### Calculated mean nearest-neighbour distance, Debye temperature and net spin moment per atom of crystals of two elements

We calculated the mean nearest-neighbour distance, Debye temperature and net spin moment per atom of 6 crystals of two elements. The method was r2SCAN, and the program was GPAW 26.7.0.

| crystal | structure | mean nearest-neighbour distance (Å) | elastic Debye temperature (K) | net moment per atom (μB) |
|---|---|---|---|---|
| FeNi3 | Cu3Au type | 2.4888 | 523.3 | 1.328 |
| MnPt3 | Cu3Au type | 2.7719 | 305.1 | 1.153 |
| NiO | rock salt | 2.0979 | 603.1 | 1.000 |
| MnB2 | P6/mmm | 1.9212 | 751.8 | 0.934 |
| VRu | CsCl type | 2.6054 | 418.9 | 0.403 |
| Cd6Mo | Fm-3m | 2.9788 | 253.2 | 0.029 |

The Debye temperature ranges from 253.2 K for Cd6Mo to 751.8 K for MnB2. Rank the crystals by mean nearest-neighbour distance, then by Debye temperature. One ranking is the other turned around.